Below are 6 crystals of space group P-3m1 that contain platinum. Their band gaps were calculated with r2SCAN. The program was Quantum ESPRESSO. The atomic positions and cells had already been relaxed with PBEsol. Note the difference between the columns. The mean atomic mass follows from the formula, not from the calculations.

\begin{tabular}{lrr}
\hline
crystal & band gap (eV) & mean atomic mass (u) \\
\hline
Ca2NiPtO6 & 1.12 & 42.99 \\
Rb4TiPtF12 & 3.29 & 45.16 \\
Sr2NiPtO6 & 1.02 & 52.50 \\
Rb4TiPtBr12 & 1.58 & 85.76 \\
Ni2Pt & 0.00 & 104.16 \\
TiAl2Pt3 & 0.00 & 114.51 \\
\hline
\end{tabular}

As a rule, a larger band gap goes with a lower mean atomic mass in this table. The tendency does not hold for Rb4TiPtF12 and Ca2NiPtO6. The band gap of Rb4TiPtF12 is 3.29 eV, that of Ca2NiPtO6 is 1.12 eV. The mean atomic mass of Rb4TiPtF12 is 45.16 u, that of Ca2NiPtO6 is 42.99 u, so it is higher for Rb4TiPtF12.

Calculations of this kind do not show whether all of these crystals can be made. Some of them exist only on paper.